# Calculated maximum atomic spin moment and maximum gap near the Fermi level of point defects in crystals that contain oxygen

This table contains 7 point defects in crystals that contain oxygen together with their maximum atomic spin moment and maximum gap near the Fermi level, each calculated with SCAN as implemented in GPAW. The calculations used crystal structures that had been relaxed with PBE.

\begin{tabular}{lrrrr}
\hline
crystal & crystal structure & defect & max. spin moment of an atom (μB) & max. gap near the Fermi level (eV) \\
\hline
Li4H3BrO3 & P2\_1/m & 12.5\% Co & 1.718 & 2.49 \\
Ta2O5 & Cmmm & 20\% F & 0.583 & 2.32 \\
SiGe3O8 & P2 & F interstitial, cell of 25 atoms & 0.430 & 1.76 \\
Sr2Ta2O7 & Fd-3m & Sr vacancy, cell of 43 atoms & 0.383 & 2.23 \\
HfGeO4 & Cmmm & 12.5\% N & 0.303 & 0.36 \\
Al3InO6 & R3 & 16.7\% N & 0.295 & 1.58 \\
Si3GeO8 & C2 & Li interstitial, cell of 25 atoms & 0.226 & 3.22 \\
\hline
\end{tabular}

Among the listed crystals, the maximum atomic spin moment is largest for Li4H3BrO3 with 12.5% Co (1.718 μB) and smallest for the Li interstitial in Si3GeO8 (0.226 μB). The maximum gap near the Fermi level and the maximum atomic spin moment show no systematic relation here.